This table gives calculated elastic constant C44 and shear modulus for 8 crystals that contain vanadium. The calculations used CHGNet 0.3.0 and were run in the chgnet package. The mean atomic mass is not a calculated result but follows directly from the chemical formula.

| crystal | C44 (GPa) | mean atomic mass (u) | shear modulus (GPa) |
|---|---|---|---|
| HfV (CsCl type) | 16.8 | 115 | 19.28 |
| VRu (CsCl type) | 18.1 | 76 | 20.07 |
| VPbNO2 (P4/mmm) | 72.1 | 61 | 70.96 |
| Sr2ScVO6 (I4/m) | 69.6 | 37 | 68.26 |
| VN (rock salt) | 2.3 | 32 | 12.24 |
| Li2NbVO6 (R-3) | 84.8 | 25 | 74.89 |
| Li2NbVO6 (R3) | 37.9 | 25 | 44.22 |
| MgVO3 (cubic perovskite) | 54.4 | 25 | 44.81 |

- Here the elastic constant C44 and the shear modulus place the crystals in an identical order.
- Taken as a group, the 5 crystals that contain oxygen average 60.63 GPa in shear modulus. The others average 17.20 GPa.
- The highest shear modulus belongs to Li2NbVO6 (R-3) (74.89 GPa), the lowest to VN (12.24 GPa).